**Computed mean nearest-neighbour distance, work function and surface energy, films that contain molybdenum**

The table below lists the mean nearest-neighbour distance, work function and surface energy of 18 films that contain molybdenum, which I calculated with PBEsol in the unnamed plane-wave code.

| crystal | crystal structure | film | mean nearest-neighbour distance (Å) | work function (eV) | surface energy (J/m²) |
|---|---|---|---|---|---|
| MoB4(110) | Immm | 10.1 Å | 1.830 | 5.1 | 2.3 |
| MoSiC2(11-20) | P3m1 | 6.2 Å | 1.874 | 4.6 | 2.1 |
| MgMoN2(11-20) | P6_3/mmc | 5.8 Å | 1.989 | 3.5 | 3.4 |
| MoN(11-20) | WC type | 10.0 Å | 2.117 | 4.4 | 2.2 |
| TaMoN(110) | P4/nmm | 6.5 Å | 2.121 | 3.9 | 2.7 |
| FeMoSi2(100) | P2_1 | 9.3 Å | 2.343 | 3.9 | 3.0 |
| Ni4Mo(101) | I4/m | 8.9 Å | 2.425 | 4.9 | 3.1 |
| TiNi4Mo(110) | C2/m | 10.1 Å | 2.450 | 4.6 | 2.9 |
| TiNi2Pt2Mo(010) | Cm | 8.2 Å | 2.506 | 4.5 | 2.7 |
| WMo2Si6(001) | C222 | 19.7 Å | 2.519 | 4.2 | 2.2 |
| MoSiGe(110) | I4mm | 9.2 Å | 2.552 | 4.3 | 2.2 |
| RuMo(11-20) | WC type | 5.5 Å | 2.566 | 4.4 | 3.0 |
| TiMo6(110) | C2/m | 8.6 Å | 2.574 | 4.4 | 3.3 |
| WMo8(101) | I4/mmm | 8.9 Å | 2.606 | 4.0 | 3.6 |
| W4Mo3(110) | I4/mmm | 8.9 Å | 2.654 | 4.8 | 3.4 |
| Ta4WMo5(110) | P4/mmm | 9.0 Å | 2.691 | 4.7 | 3.1 |
| Ta3WMo2(110) | P4/mmm | 6.8 Å | 2.737 | 4.8 | 3.1 |
| BaMo3Te3(0001) | P6_3/m | 6.8 Å | 2.765 | 3.3 | 0.9 |

I get the largest work function for MoB4(110), at 5.1 eV, and the smallest work function for BaMo3Te3(0001), at 3.3 eV. I see no clear relation between surface energy and work function in this table. The 3 crystals that contain nitrogen have a mean work function of 3.9 eV, the others one of 4.4 eV.